# Table of work function and surface energy for films that contain niobium

The table below lists the work function and surface energy of 11 films that contain niobium, which I calculated with PBEsol in VASP.

```
crystal,crystal structure,film,work function (eV),surface energy (J/m²)
NbWO4(010),Cmmm,7.0 Å,5.3,1.1
Nb2VWO8(010),Cmm2,3.4 Å,5.0,1.1
TaNbN2(100),Imm2,7.2 Å,4.8,3.6
NbAs(110),I4_1md,4.9 Å,4.7,1.8
Ta2NbN3(10-10),P-62m,9.0 Å,4.7,3.6
Nb6AsP5(010),Imm2,10.0 Å,4.7,2.9
NbAl3(100),I4/mmm,7.7 Å,4.4,2.2
NbP(11-20),WC type,9.9 Å,4.1,2.6
NbN(11-20),NiAs type,4.4 Å,4.0,2.9
TaNb3O8(100),Cmmm,10.4 Å,3.9,1.0
ZrNbCN(11-20),P3m1,7.8 Å,3.6,3.3
```

Comparing surface energy with work function across these crystals gives no recognisable trend.